The table below lists the lattice parameter b, lattice parameter a, density and density of states near the Fermi level of 9 crystals of space group P2/m that contain sulfur, all calculated with r2SCAN+rVV10 in VASP.

| crystal | b (Å) | a (Å) | density (g/cm³) | DOS within 0.2 eV of the Fermi level (states/eV per atom) |
|---|---|---|---|---|
| PtWS4 | 3.4135 | 5.439 | 7.3 | 0.44 |
| WSnS4 | 3.4599 | 5.658 | 5.6 | 0.28 |
| MoSnS4 | 3.4573 | 5.622 | 4.5 | 0.39 |
| TaPtS4 | 3.5124 | 5.693 | 7.0 | 0.53 |
| TiSnS4 | 3.5366 | 5.811 | 3.8 | 0.09 |
| TaPtTe2S2 | 3.5588 | 6.392 | 7.9 | 0.61 |
| VPtS4 | 3.4298 | 5.362 | 5.6 | 0.42 |
| TiSnSe2S2 | 3.6003 | 6.038 | 4.7 | 0.20 |
| ReSnS4 | 3.3865 | 5.546 | 5.9 | 0.62 |

On the whole, lattice parameter b goes up with lattice parameter a: where the lattice parameter a is larger, the lattice parameter b tends to be larger too. This does not hold for ReSnS4 and VPtS4, though: the lattice parameter a of ReSnS4 is larger (5.546 Å compared with 5.362 Å), yet its lattice parameter b is smaller than that of VPtS4 (3.3865 Å compared with 3.4298 Å). The lattice parameter b runs from 3.3865 Å for ReSnS4 up to 3.6003 Å for TiSnSe2S2.